### Crystals that contain tungsten: formation energy, mean nearest-neighbour distance and density

For 18 crystals that contain tungsten, the formation energy, mean nearest-neighbour distance and density were calculated with PBE, using VASP, and the results are collected in the table.

```
crystal       structure  formation energy (eV/atom)  mean nearest-neighbour distance (Å)  density (g/cm³)
Ti2NbWO8           Imm2                     -2.6031                                 1.99            6.138
ZrHfW2O8           C222                     -2.4811                                 2.02            8.156
Mg2WMoH4O10          P1                     -1.9501                                 1.55            3.692
CrWO6              Cmm2                     -1.8001                                 1.72            5.055
WSnO4            P4/mmm                     -1.5097                                 2.16            9.370
Hf3WMo2N6            P3                     -1.0497                                 2.10           11.832
Al7Pt3WMo          P312                     -0.4100                                 2.69            9.535
CrWMo2N4          P-3m1                     -0.3685                                 2.13           10.344
VW4Si9Ge           I4mm                     -0.3084                                 2.59            8.987
Ta3W2C5            Immm                     -0.2954                                 2.21           14.743
NbW3C4             Imm2                     -0.1963                                 2.20           13.322
VW4                Fmmm                     -0.0452                                 2.69           16.694
W5Mo2              Fmmm                     -0.0060                                 2.75           16.404
W2Mo               Cmmm                     -0.0037                                 2.75           15.991
Ni2W2CS          Pmn2_1                      0.2077                                 2.03           12.066
CoW3         Cu3Au type                      0.2638                                 2.76           17.068
AgW3         Cu3Au type                      0.5326                                 2.84           16.928
V4W4Si3Sn         P-43m                      0.6233                                 2.56            8.777
```

The mean nearest-neighbour distance and the density move mostly in the same direction: a larger mean nearest-neighbour distance usually goes with a higher density. Compare V4W4Si3Sn with Ni2W2CS: although V4W4Si3Sn has the larger mean nearest-neighbour distance, 2.56 Å as opposed to 2.03 Å, its density (8.777 g/cm³) is lower than that of Ni2W2CS (12.066 g/cm³). In the density column, the top value is found for CoW3 and the bottom value for Mg2WMoH4O10, 17.068 g/cm³ and 3.692 g/cm³ respectively. For the 5 crystals that contain oxygen, the density averages 6.482 g/cm³. The others average 13.284 g/cm³.

With PBE, the volumes usually come out a little too large. The densities are correspondingly a little too low. Not all of the crystals here are known to be makeable. Some exist only on paper, and the calculations do not settle the question.